For 12 crystals that contain tellurium, the formation energy and minimum direct gap were calculated with PBEsol using VASP. The results are collected in the following table.

```
crystal              formation energy (eV/atom)  minimum direct gap (eV)
CdAg2SiTe4 (I-4)                        -0.1214                    0.535
W2TeO9 (Cmmm)                           -1.7577                    1.373
Ta2Te2Se9 (Fdd2)                        -0.2403                    0.515
WTeO6 (P4/mmm)                          -1.4916                    1.162
Zn3Te2S (Cmc2_1)                        -0.5112                    1.487
LiSbTeO (R3m)                           -0.7614                    1.458
Ba2InSbTe5 (Cmc2_1)                     -0.9354                    0.808
Zn5PbTe5S (P3m1)                        -0.3543                    0.482
Zn6Te5Se (P31m)                         -0.4323                    1.080
SnPb4Te5 (C2/m)                         -0.3565                    0.440
SnPb2TeSe2 (I4mm)                       -0.4213                    0.229
Ge2TeS (R3m)                            -0.1553                    0.369
```

The highest formation energy in the table belongs to CdAg2SiTe4, at -0.1214 eV/atom. The lowest belongs to W2TeO9, at -1.7577 eV/atom. On the whole, the formation energy is lower where the minimum direct gap is larger, though the tendency is not strict. The tendency does not hold for CdAg2SiTe4 and SnPb2TeSe2. Although the minimum direct gap of CdAg2SiTe4 is larger (0.535 eV, compared with 0.229 eV), its formation energy of -0.1214 eV/atom is higher than the -0.4213 eV/atom of SnPb2TeSe2. The mean formation energy is -1.3369 eV/atom among the 3 crystals that contain oxygen and -0.3920 eV/atom among those that do not. Not all of the crystals considered need be obtainable in practice. Calculations of this kind do not decide the matter, and some exist only on paper.